Calculated Fermi velocity and net spin moment per atom of crystals of four elements

For 13 crystals of four elements, the Fermi velocity and net spin moment per atom were calculated with PW91 using SIESTA 5.4.2, and the results are collected in the table below. The calculations were performed on crystal structures that had first been relaxed with PBE.

```
crystal,mean Fermi velocity (×10⁵ m/s),net moment per atom (μB)
ZnCdFeNi (Pmm2),3.52,0.76
ZnFeNiAg (Pmm2),3.08,0.82
FeNiPdIr (Pmmm),3.40,1.21
MnFeNiPd (Pmmm),3.26,1.91
FeNiPdPt (Pmmm),3.36,1.19
MnAlNiSn (F-43m),3.27,0.92
FeCoNiPd (Pmmm),3.46,1.42
ZnFeNiAu (Pmm2),2.77,0.83
MgZnFeNi (Pmm2),3.88,0.73
MnGaNiSn (F-43m),4.73,0.98
MnNiGeSn (F-43m),3.64,1.09
MnInNiSn (F-43m),5.04,1.00
ZrMnInAu (P4mm),3.51,0.74
```

The Fermi velocity does not appear to follow the net spin moment per atom in any consistent way across this set of crystals. Replacing one element by the next member of its group, as in MnAlNiSn 0.92 μB, MnGaNiSn 0.98 μB, MnInNiSn 1.00 μB, raises the net spin moment per atom at each step. The mean net spin moment per atom is 1.43 μB for the 4 crystals that contain palladium and 0.87 μB for those that do not.